Computed elastic constant C11 and Poisson's ratio of crystals of space group P4/mmm

For 9 crystals of space group P4/mmm, we calculated elastic constant C11 and Poisson's ratio with PBEsol as implemented in VASP 6.6.1, and the results are collected below.

```
crystal,C11 (GPa),Poisson's ratio
CsGeI2F,58.42,0.274
Hf2AlCu,180.04,0.308
Co2IrMo,487.62,0.271
AuPd,256.43,0.383
CsZn4Sb2As,52.52,0.312
K2PdBr4,27.36,0.260
Na2AgN,62.75,0.296
SrLi4Se2I2,43.22,0.308
AgIr3,556.57,0.287
```

At one end of the Poisson's ratio range we find AuPd with 0.383, and at the other end K2PdBr4 with 0.260. Knowing the Poisson's ratio of a crystal here tells you little about its elastic constant C11. With Poisson's ratios of 0.274 and 0.271, CsGeI2F and Co2IrMo are almost alike in this respect, yet their elastic constants C11 differ clearly (58.42 GPa and 487.62 GPa).